# Summary of volume per atom, band gap and formation energy across crystals that contain sodium

I've put the volume per atom, band gap and formation energy of 10 crystals that contain sodium into the table below. The figures come from PBEsol calculations run in GPAW.

| crystal | volume per atom (Å³) | band gap (eV) | formation energy (eV/atom) |
|---|---|---|---|
| NaSi2 (P4_132) | 21.506 | 0.000 | 0.1095 |
| Na2Mg3P2S (P4/mmm) | 18.779 | 0.000 | −0.5809 |
| NaYBi6 (P4/mmm) | 28.982 | 0.000 | −0.2921 |
| KNaAl2Ge2 (P4mm) | 23.476 | 0.000 | −0.1889 |
| CsNa2Sb (Heusler) | 31.817 | 0.714 | −0.3880 |
| Na6AsPS8 (P-4) | 21.133 | 1.560 | −0.8474 |
| Na2TaNbO6 (P4mm) | 12.334 | 1.701 | −2.6116 |
| NaLiZrMoO6 (R3) | 11.417 | 2.520 | −2.4595 |
| NaF (rock salt) | 12.425 | 6.188 | −2.6975 |
| NaBH4 (Cmcm) | 9.579 | 6.378 | −0.3118 |

Of all the crystals here, CsNa2Sb has the largest volume per atom (31.817 Å³) and NaBH4 the smallest (9.579 Å³). On the whole, crystals with a larger volume per atom have a smaller band gap, though not without exceptions. There are exceptions, such as CsNa2Sb compared with NaSi2. The volume per atom is larger for CsNa2Sb, at 31.817 Å³ rather than 21.506 Å³, and yet the band gap is larger, at 0.714 eV rather than 0.000 eV.

Measured band gaps are usually larger than those calculated with PBEsol.